### Density, Young's modulus, maximum zone-centre phonon frequency without LO shift and elastic constant C11 of crystals of space group P-6m2

Ran 12 crystals of space group P-6m2 in UPET with PET-MAD-S 1.6. The table lists the resulting density, Young's modulus, maximum zone-centre phonon frequency without LO shift and elastic constant C11.

\begin{tabular}{lrrrr}
\hline
crystal & density (g/cm³) & Young's modulus (GPa) & max. phonon at Γ, no LO shift (cm⁻¹) & C11 (GPa) \\
\hline
HfTaNb2N4 & 11.5 & 443.35 & 686.5 & 498.3 \\
RuMoGe & 10.2 & 216.24 & 252.5 & 344.3 \\
NbRuGe & 9.6 & 168.25 & 242.9 & 315.4 \\
HfNb5N6 & 9.3 & 435.77 & 681.3 & 492.3 \\
Mo2AsP & 8.1 & 321.60 & 406.6 & 313.0 \\
Nb4AlSiN2 & 6.9 & 264.14 & 526.3 & 302.1 \\
ScZn2Se3F & 5.8 & 58.11 & 330.9 & 143.0 \\
Zr6AlSiC4 & 5.8 & 245.47 & 617.7 & 290.3 \\
Ba2Hf2P3F3 & 5.6 & 20.90 & 363.7 & 18.4 \\
BaAs & 4.9 & 46.43 & 190.6 & 69.6 \\
SrCdSi & 4.7 & 75.91 & 265.8 & 118.5 \\
Ca2Y2P2C & 3.2 & 61.52 & 441.1 & 104.1 \\
\hline
\end{tabular}

For Young's modulus, HfTaNb2N4 is at the top with 443.35 GPa and Ba2Hf2P3F3 at the bottom with 20.90 GPa. Trend: higher elastic constant C11, higher Young's modulus. It holds for most rows, not all. Not all pairs follow. For RuMoGe, elastic constant C11 is 344.3 GPa and Young's modulus is 216.24 GPa. For Mo2AsP, elastic constant C11 is 313.0 GPa and Young's modulus is 321.60 GPa. So the higher elastic constant C11 comes with the lower Young's modulus here. Of these crystals, 3 contain nitrogen. Their Young's moduli average 381.09 GPa, against 134.94 GPa for the others.